The table below gives the Debye temperature, bulk modulus and density of 8 crystals of three elements, calculated with MACE-MPA-0 in MACE.

```
crystal	structure	elastic Debye temperature (K)	bulk modulus (GPa)	density (g/cm³)
Zr2Ta3C5	R-3m	627.47	327.9	10.98
Lu3ScS4	Pm-3m	317.80	104.3	7.53
RuMoSi	half-Heusler	417.10	225.4	7.52
Sr2HgBi2	Ibam	112.42	31.4	7.17
Sc5PtSb3	P6_3/mcm	290.65	73.0	6.66
LuY3O6	Cm	357.50	148.3	6.58
CdCoSe2	Cm	151.46	34.6	5.61
Ni2Si3Ge	Pn-3m	391.82	141.2	5.38
```

- In terms of Debye temperature, Zr2Ta3C5 (627.47 K) and Sr2HgBi2 (112.42 K) mark the two ends of the range.
- On balance, a higher Debye temperature goes with a higher bulk modulus in this set.
- Ni2Si3Ge and LuY3O6 illustrate an exception: the Debye temperature of Ni2Si3Ge (391.82 K) is higher than that of LuY3O6 (357.50 K), but the bulk modulus of Ni2Si3Ge (141.2 GPa) is lower than that of LuY3O6 (148.3 GPa).